Crystals of space group C2/m: band gaps

We calculated the band gaps of 11 crystals of space group C2/m. The method was r2SCAN+D3(BJ). The calculations ran in VASP. The crystal structures were relaxed beforehand with r2SCAN. Note the difference between the columns. The mean atomic mass follows from the formula, not from the calculations.

```json
[
  {"crystal": "In2S3", "band gap (eV)": 0.94, "mean atomic mass (u)": 65.16},
  {"crystal": "Na6ZnGe2", "band gap (eV)": 0.00, "mean atomic mass (u)": 38.73},
  {"crystal": "Si3SnO8", "band gap (eV)": 4.38, "mean atomic mass (u)": 27.58},
  {"crystal": "GaAuTe2", "band gap (eV)": 0.00, "mean atomic mass (u)": 130.47},
  {"crystal": "LaLuS3", "band gap (eV)": 2.24, "mean atomic mass (u)": 82.01},
  {"crystal": "CdSbS2Br", "band gap (eV)": 1.85, "mean atomic mass (u)": 75.64},
  {"crystal": "LaLuO3", "band gap (eV)": 4.27, "mean atomic mass (u)": 72.38},
  {"crystal": "CdBiS2Br", "band gap (eV)": 2.14, "mean atomic mass (u)": 93.08},
  {"crystal": "Se", "band gap (eV)": 0.00, "mean atomic mass (u)": 78.97},
  {"crystal": "InCdS2Br", "band gap (eV)": 1.83, "mean atomic mass (u)": 74.25},
  {"crystal": "LaLuSe3", "band gap (eV)": 1.26, "mean atomic mass (u)": 110.16}
]
```

Sort the crystals by mean atomic mass. The band gap then follows no clear trend. The series LaLuO3 4.27 eV, LaLuS3 2.24 eV, LaLuSe3 1.26 eV replaces one element by the next one down the group. Each step lowers the band gap.